### Computed surface energy relative to the bulk and H2 and band gap for films that contain germanium

Using SIESTA with PBEsol, the surface energy relative to the bulk and H2 and band gap were computed for 10 films that contain germanium. The table below summarises the results.

```
crystal          crystal structure              film  surface energy against bulk and H2 (J/m²)  band gap (eV)
SiGe2Sn(11-20)                 R3m   6.2 Å, H-capped                                       0.16          1.378
Ge3Sn(11-20)                   R3m   8.3 Å, H-capped                                       0.23          0.859
Si4Ge(100)                    C2/m  11.3 Å, H-capped                                       0.21          1.056
Si3Ge(11-20)                   R3m   5.8 Å, H-capped                                       0.13          1.420
Si2Ge3Sn(100)                I-4m2   6.1 Å, H-capped                                       0.19          1.085
Ge2Sn(11-20)                 P-3m1   6.3 Å, H-capped                                       0.27          1.069
Si3GeSn2(100)                 Imm2   4.1 Å, H-capped                                       0.19          1.452
SiGe3(11-20)                  P3m1   5.9 Å, H-capped                                       0.19          2.065
SiGeSn2(11-20)                P3m1   4.3 Å, H-capped                                       0.12          2.298
Si3Ge2Sn(11-20)               P3m1   6.0 Å, H-capped                                       0.09          1.410
```

Crystals with a higher surface energy relative to the bulk and H2 tended to have a smaller band gap. One exception was SiGe3(11-20), whose surface energy relative to the bulk and H2 of 0.19 J/m² was higher than the 0.09 J/m² of Si3Ge2Sn(11-20), while its band gap, 2.065 eV, was larger than that of Si3Ge2Sn(11-20), 1.410 eV.